Elastic constant C12, shear modulus and volume per atom of crystals of three elements

This file holds elastic constant C12, shear modulus and volume per atom for 17 crystals of three elements. The values come from MACE-MPA-0 calculations run in MACE 0.3.16.

```
crystal                     C12 (GPa)  shear modulus (GPa)  volume per atom (Å³)
Ti4AlN5 (R-3m)                 136.13                  149                  9.39
Al2CuO4 (spinel)               152.91                   70                  9.74
MnFe4Co3 (P4/mmm)              137.91                   93                 11.59
Ta2Co9Mo (R3m)                 169.46                  109                 11.96
Ta2Cd2O7 (Fd-3m)               111.95                   84                 13.26
Mn3FeGe4 (R3)                   62.07                   71                 13.36
MnInCo2 (Heusler)              124.00                   66                 13.65
MoTeO6 (P4/mmm)                  7.66                  107                 14.08
CuSnO2 (I4mm)                  103.94                   31                 16.20
Os4GeSn3 (R3)                  138.25                   76                 16.81
TiTaGe2 (R-3m)                  83.64                   61                 17.30
Zr2CuOs (P4/mmm)               120.80                   52                 17.72
RbBiO2 (R-3m)                   42.38                   34                 19.30
Al4As3P (I-42m)                 71.68                   39                 22.66
BaTiSe3 (cubic perovskite)      36.93                   21                 25.91
Sn7Se5S2 (R-3m)                 31.31                   20                 26.93
Zn5Te4S (R3m)                   33.68                   21                 27.97
```

Sorting by shear modulus roughly reverses the order by volume per atom. Crystals with a higher shear modulus mostly have a smaller volume per atom. The trend does not hold for MoTeO6 and Al2CuO4. Shear modulus: 107 GPa for MoTeO6, 70 GPa for Al2CuO4. Volume per atom: 14.08 Å³ for MoTeO6, 9.74 Å³ for Al2CuO4. So MoTeO6 has the higher shear modulus, but its volume per atom is larger. Os4GeSn3 and MnInCo2 also break the trend. Shear modulus: 76 GPa for Os4GeSn3, 66 GPa for MnInCo2. Volume per atom: 16.81 Å³ for Os4GeSn3, 13.65 Å³ for MnInCo2. So Os4GeSn3 has the higher shear modulus but the larger volume per atom. Of the crystals listed, 3 contain cobalt. On average their volume per atom is 12.40 Å³. The other crystals average 17.90 Å³.